For 13 crystals that contain aluminium, band gaps were calculated with HSE06 using VASP and are tabulated below. Geometries come from a prior relaxation with PBE. The mean atomic mass column comes from the formula alone.

```
crystal      structure  mean atomic mass (u)  band gap (eV)
BaZrAl2O6          R32                  37.9            4.5
Al2Ga2SbAs3         Pm                  67.5            1.0
AlGaFe2F10        C2/m                  28.5            3.9
Al3InSb2As2       Pmm2                  73.6            1.1
AlF3         ReO3 type                  21.0            9.7
Al3InSb2AsP       Pmm2                  68.1            1.1
YScAlInN4         Pmm2                  41.5            2.5
ScAl3O6             R3                  22.2            7.1
YScAl2O6         P-3m1                  28.4            5.5
Al2GaIn2Sb5       Imm2                  96.2            0.8
CaZrAl2O6          R32                  28.1            5.2
ScAlGaN3          Imm2                  30.6            2.9
GaAlAs2           C222                  61.6            1.7
```

Where the mean atomic mass is higher, the band gap is mostly smaller. The trend does not hold for Al3InSb2As2 and Al2Ga2SbAs3. Al3InSb2As2 has the higher mean atomic mass, 73.6 u against 67.5 u, but its band gap is larger, 1.1 eV against 1.0 eV. The mean band gap is 1.0 eV among the 4 crystals that contain antimony and 4.8 eV among the others.